14 crystals of space group Amm2 that contain sulfur with their density and band gap, calculated with PBEsol in the unnamed code.

| crystal | density (g/cm³) | band gap (eV) |
|---|---|---|
| BaSrZn2S2O2 | 5.21 | 2.2 |
| AgGaS2 | 5.29 | 0.0 |
| LiGaS2 | 3.13 | 1.8 |
| KNaY4Cu2S8 | 3.88 | 0.9 |
| Sr2Ni2S5O | 4.37 | 0.0 |
| In8Ge2Sb4SeS | 5.48 | 0.0 |
| Zn3CdS3O | 4.54 | 0.3 |
| Zn3CdS4 | 4.20 | 1.8 |
| AlWSe3S | 6.30 | 0.0 |
| Ag5PS4Cl2 | 5.19 | 1.3 |
| Ag5S4NCl2 | 5.48 | 0.5 |
| Li12Ga4SO11 | 3.15 | 1.8 |
| AlWSeS3 | 5.53 | 0.0 |
| Sn5PbSe2S4 | 6.04 | 0.0 |

The highest density belongs to AlWSe3S at 6.30 g/cm³, the lowest density to LiGaS2 at 3.13 g/cm³. Density tends to fall as band gap rises in this table. For BaSrZn2S2O2 the band gap is larger than for KNaY4Cu2S8 (2.2 eV, 0.9 eV), but the density is higher (5.21 g/cm³, 3.88 g/cm³). Averaged over the 4 crystals that contain selenium, density is 5.84 g/cm³. The remaining crystals average 4.44 g/cm³. Calculated with PBEsol, band gaps usually come out smaller than in measurements.